Computed band gaps of selected crystals that contain indium

The following values of the band gaps refer to 9 crystals that contain indium and were obtained from LDA (VWN) calculations performed with FLEUR. All structures used here were previously relaxed with PBE+D3(BJ). The column giving the mean atomic mass follows from the formula and therefore carries no computational uncertainty.

| crystal | structure | mean atomic mass (u) | band gap (eV) |
|---|---|---|---|
| In3Au | P6_3/mmc | 135.36 | 0.00 |
| InTe | C2/m | 121.21 | 0.00 |
| GaInTe2 | P-6m2 | 109.94 | 0.00 |
| GaInTeSe | P-3m1 | 97.78 | 0.00 |
| GaInSe2 | P-6m2 | 85.62 | 0.27 |
| In2SeS | Pm | 85.17 | 0.29 |
| GaInSeS | P-6m2 | 73.89 | 0.40 |
| InS | P-6m2 | 73.44 | 0.49 |
| GaInS2 | P-6m2 | 62.17 | 0.81 |

The band gap decreases monotonically through the series GaInS2 0.81 eV, GaInSe2 0.27 eV, GaInTe2 0.00 eV, in which one element descends its group. A tendency can be seen for the band gap to be smaller in those crystals whose mean atomic mass is higher. Averaged over the 4 crystals that contain sulfur, the band gap is 0.50 eV. For the others it is 0.05 eV.